Crystals of space group I-42m: calculated bulk modulus, mean nearest-neighbour distance and elastic constant C11

For 16 crystals of space group I-42m I calculated the bulk modulus, mean nearest-neighbour distance and elastic constant C11 with PET-OMAD-S, running the calculations in UPET. The results are in the table that follows.

```
crystal     bulk modulus (GPa)  mean nearest-neighbour distance (Å)  C11 (GPa)
Ga4SbPN2                 98.26                                2.150      154.2
NbCu3S4                  91.91                                2.265      106.9
Ga4AsP3                  73.66                                2.365      112.0
MgZn2CdS4                66.15                                2.371       83.2
Al3InP4                  78.20                                2.387      111.5
Ga4SbAs2P                63.04                                2.421       99.1
Mg2AlCuSe4               55.71                                2.448       70.7
NaAg2SbS4                39.42                                2.461       55.2
AlGa2InAs4               61.11                                2.477       88.3
CaCu2SiTe4               45.25                                2.610       65.5
CaRu4Sn6                120.76                                2.648      207.8
Mg2AlAuTe4               43.41                                2.681       54.7
In2HgTe4                 27.62                                2.818       39.5
K2HgSnTe4                18.90                                2.998       35.3
Rb2HgSnTe4               16.06                                3.022       28.3
Cs2HgSnTe4               15.47                                3.036       28.8
```

Of all the crystals here, Cs2HgSnTe4 has the largest mean nearest-neighbour distance (3.036 Å), while Ga4SbPN2 has the smallest (2.150 Å). As a tendency, the mean nearest-neighbour distance falls as the bulk modulus rises in this table.

Compare CaRu4Sn6 with MgZn2CdS4. Although CaRu4Sn6 has the higher bulk modulus, 120.76 GPa against 66.15 GPa, its mean nearest-neighbour distance of 2.648 Å is larger than that of MgZn2CdS4, 2.371 Å. The series K2HgSnTe4 2.998 Å, Rb2HgSnTe4 3.022 Å, Cs2HgSnTe4 3.036 Å differs in a single element, taken from successive rows of one group, and the mean nearest-neighbour distance grows from each member to the next.